**Shear modulus, transverse speed of sound and elastic constant C44 of crystals that contain phosphorus**

This brief collects calculated values of shear modulus, transverse speed of sound and elastic constant C44 for 9 crystals that contain phosphorus. All calculations were done with SevenNet-l3i5+D3(BJ) in SevenNet. Whether every crystal here can be made is beyond what these calculations show. Some of them exist only on paper.

| crystal | structure | shear modulus (GPa) | transverse speed of sound (km/s) | C44 (GPa) |
|---|---|---|---|---|
| Al4GaAsP4 | I-4 | 39 | 3.61 | 54.62 |
| AlInP2 | I-42d | 35 | 3.09 | 47.32 |
| Ga2AsP | P-4m2 | 35 | 2.69 | 45.59 |
| Al4GaAs4P | I-4 | 31 | 2.87 | 43.25 |
| GaAlP2 | P3m1 | 41 | 3.53 | 32.87 |
| Al3In2P5 | R3m | 34 | 3.13 | 27.95 |
| Ga2InP3 | P6_3mc | 33 | 2.75 | 26.84 |
| Al2In3As3P2 | R3m | 30 | 2.56 | 25.92 |
| AlIn3Sb2P2 | R3m | 19 | 1.95 | 15.29 |

Among these crystals, GaAlP2 has the highest shear modulus (41 GPa) and AlIn3Sb2P2 the lowest (19 GPa). On the whole, the shear modulus and the transverse speed of sound rise together: a higher shear modulus mostly goes with a higher transverse speed of sound. One exception is Ga2AsP. Its shear modulus of 35 GPa is higher than the 31 GPa of Al4GaAs4P, but its transverse speed of sound, 2.69 km/s, is lower than that of Al4GaAs4P, 2.87 km/s.